## A table of crystals of space group P2/m and their formation energy and volume per atom

Quantum ESPRESSO 7.5 was used to compute the formation energy and volume per atom of 12 crystals of space group P2/m with PBE. The table collects the results.

```
crystal      formation energy (eV/atom)  volume per atom (Å³)
GeSnPb2Cl8                       −1.009                  27.7
ZnGaAgAs2                         0.114                  20.3
TiTaAl8                          −0.078                  16.8
NbW3                             −0.061                  16.5
AlAgPt2Mo12                      −0.014                  15.7
RhRu                              0.000                  13.9
Al3Cu5                           −0.188                  12.9
Ta3IrO8                          −2.186                  11.9
TaNb2VO8                         −2.547                  11.7
MnFeCo2                           0.056                  11.6
CoNiCu2                           0.142                  11.5
TiTaC2                           −0.838                  10.7
```

GeSnPb2Cl8 has the largest volume per atom in the table, at 27.7 Å³. TiTaC2 has the smallest, at 10.7 Å³. There is no obvious pattern between the formation energy and the volume per atom in these data. Volumes from PBE tend to be a little too large. As a result, the densities come out slightly low. These are calculated results. They do not show whether all of the crystals can be made, and some of them exist only on paper.